Below you will find 12 crystals that contain tellurium, each with its volume per atom and formation energy as calculated in GPAW 26.7.0 with WC.

```
crystal,structure,volume per atom (Å³),formation energy (eV/atom)
BaHgTe2,R-3m,34.5,-0.7672
AlGaTeS2,Cc,25.1,-0.7168
CaIn2Te4,I-4,34.5,-0.5738
Zn2TeSe,Pmc2_1,24.9,-0.5197
Ga2TeSe2,I4_1md,28.4,-0.4747
Pb3TeSeS,P3m1,28.9,-0.4728
Zn2HgTe2Se,I-4m2,28.0,-0.3681
GaTlTe2,I4/mcm,29.3,-0.3298
Cd3Te2Se,I4/mmm,25.4,-0.3129
OsTeSe,Pmn2_1,20.5,-0.1542
PtGeTeS,R3m,19.7,-0.1234
Ag4TeSe2S3,C2/m,19.5,-0.0382
```

On the whole, the volume per atom goes down as the formation energy goes up: where the formation energy is higher, the volume per atom is mostly smaller. An example that does not fit is GaTlTe2, whose formation energy of −0.3298 eV/atom is higher than the −0.7168 eV/atom of AlGaTeS2, while its volume per atom, at 29.3 Å³, is larger than the 25.1 Å³ of AlGaTeS2.